Calculated band gap and effective hole mass of crystals of space group Pm

Each row holds one of 6 crystals of space group Pm. The columns give the band gap and effective hole mass, calculated with vdW-DF in SIESTA. These calculations start from structures relaxed with PBEsol.

| crystal | band gap (eV) | hole mass (mₑ) |
|---|---|---|
| LaLuY2O6 | 4.14 | 1.108 |
| AlGa2BN4 | 3.20 | 0.632 |
| MgZnSn2O4 | 1.71 | 0.716 |
| Y2ScAl2In3N8 | 1.55 | 0.702 |
| YScAlInN4 | 1.11 | 0.484 |
| Y2Sc3Al2InN8 | 0.84 | 0.530 |

The largest effective hole mass in the table belongs to LaLuY2O6, at 1.108 mₑ. The smallest belongs to YScAlInN4, at 0.484 mₑ. The band gap and the effective hole mass tend to rise together. Where the band gap is larger, the effective hole mass is mostly larger too.

AlGa2BN4 and MgZnSn2O4 go against this tendency. AlGa2BN4 has the larger band gap of the two (3.20 eV against 1.71 eV). Yet its effective hole mass is smaller (0.632 mₑ against 0.716 mₑ). The 3 crystals that contain indium have a mean effective hole mass of 0.572 mₑ. The other crystals have a mean of 0.819 mₑ.